Calculated effective electron mass and effective hole mass of crystals of space group Cm

The effective electron mass and effective hole mass of 11 crystals of space group Cm are given below. These values come from calculations with PBE in VASP. The calculations do not produce the mean atomic mass. That value is fixed by the composition of each crystal.

| crystal | electron mass (mₑ) | mean atomic mass (u) | hole mass (mₑ) |
|---|---|---|---|
| Ge4SN4O | 0.3 | 39.5 | 2.124 |
| HfSnSO3 | 0.3 | 62.9 | 1.668 |
| In2TeS | 0.3 | 97.3 | 0.885 |
| AlGa5N6 | 0.2 | 38.3 | 0.446 |
| Y2ScNbO7 | 3.3 | 38.9 | 2.622 |
| Al2Ga3SbAs3P | 0.1 | 64.1 | 0.143 |
| AlGa3P4 | 0.2 | 45.0 | 0.286 |
| Zn3CdHg2S6 | 0.1 | 75.2 | 0.238 |
| Zn2Cd4Te3Se3 | 0.1 | 100.0 | 0.156 |
| Sc5InN6 | 0.6 | 35.3 | 0.423 |
| Zn2Cd3TeSe4 | 0.1 | 91.1 | 0.163 |

The largest effective hole mass in the table belongs to Y2ScNbO7, at 2.622 mₑ. The smallest belongs to Al2Ga3SbAs3P, at 0.143 mₑ. Next we compare the effective hole mass with the effective electron mass. Crystals with a larger effective hole mass mostly have a larger effective electron mass as well.

Ge4SN4O and Sc5InN6 run against this tendency. Although Ge4SN4O has the larger effective hole mass (2.124 mₑ, compared with 0.423 mₑ for Sc5InN6), its effective electron mass of 0.3 mₑ is smaller than the 0.6 mₑ of Sc5InN6. Consider only the 3 crystals that contain oxygen. Their mean effective hole mass comes to 2.138 mₑ. The remaining crystals give a mean of 0.342 mₑ.